Formation energy and density of states near the Fermi level of crystals of space group Pm that contain carbon

We calculate the formation energy and density of states near the Fermi level of 11 crystals of space group Pm that contain carbon. We use PBEsol and run the calculations in VASP. The table below shows the results. Mean atomic mass is a property of the formula. It is not an output of the calculations.

| crystal | mean atomic mass (u) | formation energy (eV/atom) | DOS within 0.2 eV of the Fermi level (states/eV per atom) |
|---|---|---|---|
| Nb3GeSnC3 | 63 | 0.39 | 0.38 |
| MnCrB7C | 19 | -0.18 | 0.29 |
| NbRu2CN2 | 56 | -0.01 | 0.70 |
| GeSn2Pb4C | 144 | 0.41 | 0.41 |
| Ti4Ge3C | 53 | -0.26 | 0.53 |
| Fe2Co2BC | 42 | -0.03 | 0.85 |
| TaNb3C2N2 | 64 | -0.84 | 0.50 |
| ZrNb3C2N2 | 53 | -0.82 | 0.55 |
| GeSnPb3C3 | 106 | 1.18 | 0.19 |
| Ge5C3 | 50 | 0.56 | 0.11 |
| Si2Sn3C3 | 56 | 0.58 | 0.07 |

At the top of the formation energy scale stands GeSnPb3C3, with 1.18 eV/atom. At the bottom stands TaNb3C2N2, with -0.84 eV/atom. The table shows a trend. The formation energy is usually lower in crystals whose density of states near the Fermi level is higher. TaNb3C2N2 has a density of states near the Fermi level of 0.50 states/eV per atom and a formation energy of -0.84 eV/atom. Fe2Co2BC has a higher density of states near the Fermi level, 0.85 states/eV per atom. Its formation energy, -0.03 eV/atom, is nonetheless higher. This pair goes against the trend. The 3 crystals that contain nitrogen have a mean formation energy of -0.56 eV/atom. The others have a mean of 0.33 eV/atom.